The following table gathers calculated longitudinal speed of sound, elastic constant C33 and transverse speed of sound for 9 crystals of three elements. The calculations were performed in CP2K at the optB88-vdW level.

| crystal | longitudinal speed of sound (km/s) | C33 (GPa) | transverse speed of sound (km/s) |
|---|---|---|---|
| ZnSiN2 (P3m1) | 7.8 | 374.7 | 4.424 |
| InAlN2 (P3m1) | 6.9 | 323.7 | 3.775 |
| TaVMo (P3m1) | 5.1 | 265.4 | 2.354 |
| LiTaSe2 (P6_3/mmc) | 4.2 | 113.9 | 2.534 |
| LiTaTe2 (P6_3/mmc) | 3.6 | 82.5 | 2.103 |
| In2SbAs (R3m) | 3.6 | 78.2 | 1.934 |
| SrCa2As2 (P-3m1) | 4.5 | 48.1 | 2.543 |
| LiInSe2 (P-4m2) | 3.5 | 41.5 | 1.835 |
| ZrSiTe (P4/nmm) | 4.2 | 40.3 | 2.565 |

A higher longitudinal speed of sound tends to accompany a higher elastic constant C33 in this table. Compare SrCa2As2 with LiTaTe2. With 4.5 km/s against 3.6 km/s, SrCa2As2 has a higher longitudinal speed of sound, yet its elastic constant C33 of 48.1 GPa is lower than the 82.5 GPa of LiTaTe2. The elastic constant C33 is highest for ZnSiN2, with 374.7 GPa, and lowest for ZrSiTe, with 40.3 GPa.